Table of density, onset of strong absorption, reflectance at 589 nm and mean nearest-neighbour distance for crystals that contain calcium

The table lists the density, onset of strong absorption, reflectance at 589 nm and mean nearest-neighbour distance of 9 crystals that contain calcium, calculated with HSE06 in VASP 6.6.1.

```
crystal             density (g/cm³)  onset of absorption above 10 per μm (eV)  reflectance at 589 nm (%)  mean nearest-neighbour distance (Å)
CaAg2S2 (P-3m1)                 5.1                                      3.69                       19.9                                2.681
CaF2 (fluorite)                 3.2                                     10.17                        3.1                                2.372
CaHF (P4/nmm)                   2.5                                      5.54                        5.8                                2.363
CaHF (P-43m)                    2.5                                      5.06                        5.8                                2.362
CaHF (P4_222)                   2.5                                      5.07                        5.8                                2.361
Ca4H7F (P-43m)                  1.9                                      5.10                        9.0                                2.351
CaH2 (fluorite)                 1.8                                      4.67                        9.4                                2.349
SrCaTi2O6 (P4/mmm)              4.6                                      4.19                       14.2                                2.088
Ca2GeO4 (I4/mmm)                4.4                                      6.53                        8.6                                1.987
```

The highest onset of strong absorption in the table belongs to CaF2, at 10.17 eV, and the lowest to CaAg2S2, at 3.69 eV. Where the reflectance at 589 nm is higher, the onset of strong absorption is mostly lower. Ca4H7F departs from this pattern relative to CaHF (P-43m). Its reflectance at 589 nm is higher, 9.0 % against 5.8 %, while its onset of strong absorption is higher, 5.10 eV against 5.06 eV. Another case runs against the trend: Ca2GeO4 has a higher reflectance at 589 nm than CaHF (P4_222) (8.6 % and 5.8 %), but the onset of strong absorption of Ca2GeO4 is higher, with 6.53 eV against 5.07 eV.